# Crystals that contain tin compared by minimum direct gaps

This table summarises the minimum direct gaps of 16 crystals that contain tin. The values are not measured but were calculated with LDA in GPAW 26.7.0. These calculations start from structures that had already been relaxed with PBE+D3(BJ). The column of mean atomic mass is obtained from the formula of each crystal rather than from the calculations.

\begin{tabular}{lrrr}
\hline
crystal & structure & mean atomic mass (u) & minimum direct gap (eV) \\
\hline
SnPb3O4 & Pm & 100.54 & 1.5 \\
GeSnF8 & C2/m & 34.33 & 3.5 \\
GeSn3SeS7 & P3m1 & 61.01 & 0.6 \\
Sn3SeS5 & Cm & 66.16 & 0.9 \\
ZnSnTeSe & R3m & 97.67 & 0.7 \\
SnSeS & Cc & 76.58 & 1.0 \\
Sn4SeS7 & P3m1 & 64.85 & 1.0 \\
SiSnS4 & P2/m & 45.84 & 1.0 \\
ZnCdSn2O4 & P4mm & 59.90 & 1.3 \\
CdSn5O6 & P4mm & 66.83 & 1.0 \\
TiSn4S10 & P-3m1 & 56.22 & 0.5 \\
Sn3Se5S & P3m1 & 87.01 & 0.7 \\
CaZnSn2O4 & I4mm & 50.86 & 1.7 \\
CdSnBr6 & R3 & 88.82 & 1.7 \\
SnPb3I8 & P2/m & 146.29 & 1.8 \\
HfSnCl8 & P2 & 58.08 & 2.2 \\
\hline
\end{tabular}

Within this set, the largest minimum direct gap belongs to GeSnF8 (3.5 eV), while the smallest minimum direct gap is found for TiSn4S10 (0.5 eV). The table offers no clear connection between the minimum direct gap of a crystal and its mean atomic mass. Separating out the 7 crystals that contain sulfur gives a mean minimum direct gap of 0.8 eV for this group and 1.7 eV for the others.